For 12 crystals of three elements, minimum direct gap and effective electron mass were calculated with RPBE using SIESTA 5.4.2. The results are given below. Structural relaxation was performed separately, with PBEsol.

```
crystal,structure,minimum direct gap (eV),electron mass (mₑ)
Al5In2As7,I-4m2,1.391,0.13
CdSnO3,R-3,1.391,0.18
Sc5InN6,C2/m,0.532,0.27
AlInO3,R3c,2.576,0.29
CaSnO3,R-3,3.546,0.40
LiAsO3,R-3c,2.578,0.44
GaCuO2,P6_3/mmc,1.782,0.46
ScGaO3,R32,4.069,0.48
SrTiO3,P6_3/mmc,1.855,0.65
In3BiO6,R3,2.400,0.86
Zr3Hf2O10,R-3m,3.789,0.89
YNbO4,P2/c,3.685,2.01
```

- The largest minimum direct gap in the table belongs to ScGaO3 (4.069 eV), the smallest to Sc5InN6 (0.532 eV).
- Crystals with a larger minimum direct gap mostly have a larger effective electron mass as well.
- CaSnO3 and SrTiO3 deviate from this tendency. CaSnO3 has the larger minimum direct gap of the two (3.546 eV against 1.855 eV), yet its effective electron mass is smaller than that of SrTiO3 (0.40 mₑ against 0.65 mₑ).
- AlInO3 and GaCuO2 also run counter to the tendency. Of the two, AlInO3 has the larger minimum direct gap (2.576 eV versus 1.782 eV), while its effective electron mass is smaller (0.29 mₑ versus 0.46 mₑ).
- For the subset of 4 crystals that contain indium, the average minimum direct gap is 1.725 eV. The complementary subset averages 2.837 eV.